Table: minimum optical phonon frequency, maximum zone-centre phonon frequency without LO shift and band gap of crystals of space group P4/nmm

We look at 15 crystals of space group P4/nmm. Their minimum optical phonon frequency, maximum zone-centre phonon frequency without LO shift and band gap were calculated with LDA. The code was SIESTA 5.4.2.

```
crystal,min. optical phonon at Γ (cm⁻¹),"max. phonon at Γ, no LO shift (cm⁻¹)",band gap (eV)
FeS,258.04,433.2,0.00
TiCu,193.82,319.7,0.00
ZrSO,175.47,584.8,0.53
TiAg,148.57,296.8,0.00
NaAlSi,114.45,407.2,0.00
NaLiSe,107.22,395.6,2.60
KNaSe,86.69,201.1,2.06
NaZnAs,73.43,247.9,0.57
PbClF,57.24,307.0,3.22
KMgBi,55.80,260.2,0.48
SnSe,53.68,124.1,0.00
CuI,48.29,182.1,1.75
Pb2SeS,29.56,190.2,0.20
NaAuSe,-49.85,219.7,0.00
MgO,-152.81,681.0,1.73
```

Minimum optical phonon frequency does not tell us much about band gap here. There is no clear pattern. In this table, imaginary phonon frequencies are written as negative numbers. If any are present, the structure is not stable in this form.